The work function and density of states near the Fermi level of films that contain aluminium

Calculations with PBE+rVV10L in VASP provide the work function and density of states near the Fermi level of the 18 films that contain aluminium gathered in the table below. Before these calculations were made, the structures had been relaxed with a different method, PBE.

| crystal | crystal structure | film | work function (eV) | DOS within 0.2 eV of the Fermi level (states/eV per atom) |
|---|---|---|---|---|
| AlFe(110) | CsCl type | 6.1 Å | 4.779 | 1.27 |
| AlCo(001) | P2_13 | 11.5 Å | 4.592 | 1.13 |
| TiAl3Ga(001) | – | 10 Å, Ga at the surface | 4.119 | 0.65 |
| Zr3Al(111) | – | 8 Å, Al at the surface | 4.127 | 1.81 |
| Mn3Al5Fe2Ge5(100) | – | 10 Å, Fe at the surface | 4.572 | 0.54 |
| Al6Co2Cu4Pt3(001) | – | 13 Å, Co at the surface | 4.274 | 0.65 |
| Zr9AlTl2(111) | – | 8 Å, Tl at the surface | 4.183 | 1.70 |
| Al4CuRu(100) | P4/nmm | 4.1 Å | 4.429 | 0.61 |
| Al2NiPt(100) | Pmn2_1 | 4.1 Å | 4.756 | 0.53 |
| Al6Cu4Ag2Pt3(001) | – | 13 Å, Ag at the surface | 3.788 | 0.32 |
| Al6Ni2Cu4Pt3(001) | – | 13 Å, Ni at the surface | 4.280 | 0.32 |
| Na2Mn3Al5Ge5(100) | – | 10 Å, Na at the surface | 2.345 | 0.49 |
| Al2CuIr(110) | Cmme | 10.8 Å | 4.805 | 0.32 |
| TiAl3Pt(001) | – | 10 Å, Pt at the surface | 4.798 | 0.77 |
| MgAl(11-20) | R-3m | 9.2 Å | 3.604 | 0.41 |
| TiAl3Ni(001) | – | 10 Å, Ni at the surface | 4.666 | 0.83 |
| Zr9AlCd2(111) | – | 8 Å, Cd at the surface | 4.143 | 1.46 |
| TiAl4(001) | – | 10 Å, Al at the surface | 3.846 | 0.65 |

No clear connection between the work function and the density of states near the Fermi level can be made out in this table. The work functions range from 2.345 eV for Na2Mn3Al5Ge5(100) up to 4.805 eV for Al2CuIr(110). AlFe(110), with a work function of 4.779 eV, and Al2NiPt(100), with 4.756 eV, are hardly to be told apart by this measure, but their densities of states near the Fermi level, 1.27 states/eV per atom and 0.53 states/eV per atom, are clearly different.